**Crystals of space group Cm that contain oxygen: computed minimum direct gap and formation energy**

The table lists minimum direct gap and formation energy for 10 crystals of space group Cm that contain oxygen, calculated at the PBE level with GPAW. The formula alone fixes the mean atomic mass, so this column is not a computed result.

\begin{tabular}{lrrr}
\hline
crystal & minimum direct gap (eV) & formation energy (eV/atom) & mean atomic mass (u) \\
\hline
MgH4BrClO2 & 4.471 & -1.30 & 19.52 \\
Zn4B3SbO10 & 3.017 & -1.74 & 31.98 \\
HfSi2GeO8 & 3.690 & -2.38 & 36.27 \\
In2SiGeO7 & 2.292 & -1.88 & 40.21 \\
Cd4B3SbO10 & 2.719 & -1.65 & 42.43 \\
In2Cd3GeO8 & 0.494 & -1.30 & 54.82 \\
MgSn3O4 & 1.299 & -1.53 & 55.55 \\
Hf3GeO8 & 3.335 & -2.89 & 61.34 \\
Hg4B3SbO10 & 1.616 & -1.26 & 62.03 \\
CdSn3O4 & 0.967 & -1.07 & 66.57 \\
\hline
\end{tabular}

The minimum direct gap of MgH4BrClO2, 4.471 eV, is the largest minimum direct gap listed, while that of In2Cd3GeO8, 0.494 eV, is the smallest minimum direct gap. In general, the minimum direct gap is smaller where the mean atomic mass is higher. Hf3GeO8 and In2SiGeO7 go against this tendency: Hf3GeO8 has the higher mean atomic mass (61.34 u against 40.21 u), yet its minimum direct gap is larger (3.335 eV against 2.292 eV). Hg4B3SbO10 and In2Cd3GeO8 likewise break the trend. The mean atomic mass of Hg4B3SbO10 is higher, at 62.03 u compared with 54.82 u, whereas its minimum direct gap is larger: 1.616 eV against 0.494 eV for In2Cd3GeO8. With mean atomic masses of 61.34 u and 62.03 u, Hf3GeO8 and Hg4B3SbO10 are almost alike in mean atomic mass, yet their minimum direct gaps differ clearly: 3.335 eV against 1.616 eV. The series Zn4B3SbO10 3.017 eV, Cd4B3SbO10 2.719 eV, Hg4B3SbO10 1.616 eV replaces one element by the next in its group, and the minimum direct gap decreases each time.

Not every crystal listed here has necessarily been made. Some are known only from calculations, which cannot show whether synthesis is possible.